### Distance to the site's neighbours, maximum gap near the Fermi level and change in volume per atom across point defects in crystals that contain tungsten

Here are 6 point defects in crystals that contain tungsten with their distance to the site's neighbours, maximum gap near the Fermi level and change in volume per atom. These values come from r2SCAN+rVV10 calculations run in VASP.

```
crystal     crystal structure                      defect  mean distance to neighbours (Å)  max. gap near the Fermi level (eV)  change in volume (%)
W4TeSe3S4                  Pm                      25% Cr                             2.39                                0.34                  −2.2
W4TeSe7                  P3m1   I-doped, cell of 36 atoms                             2.82                                0.67                   1.0
WSeS                    P-6m2  Cl-doped, cell of 24 atoms                             2.55                                0.61                   0.6
WMo3Te6Se2                 Pm                    8.33% Bi                             2.87                                0.82                  −0.2
WMo3Te7Se                P3m1                    4.76% Sb                             2.77                                0.65                  −0.5
W2TeSe3                  P3m1                    16.7% Sb                             2.78                                0.93                  −0.3
```

Distance to the site's neighbours and maximum gap near the Fermi level broadly move in the same direction in this set: a larger distance to the site's neighbours tends to come with a larger maximum gap near the Fermi level. Compare I-doped W4TeSe7 with W2TeSe3 with 16.7% Sb. Although I-doped W4TeSe7 has the larger distance to the site's neighbours, 2.82 Å against 2.78 Å, its maximum gap near the Fermi level of 0.67 eV is smaller than that of W2TeSe3 with 16.7% Sb, 0.93 eV.

Although WMo3Te7Se with 4.76% Sb and W2TeSe3 with 16.7% Sb nearly match in distance to the site's neighbours (2.77 Å, 2.78 Å), their maximum gap near the Fermi level values of 0.65 eV and 0.93 eV are clearly apart. The maximum gap near the Fermi level ranges from 0.34 eV for W4TeSe3S4 with 25% Cr up to 0.93 eV for W2TeSe3 with 16.7% Sb.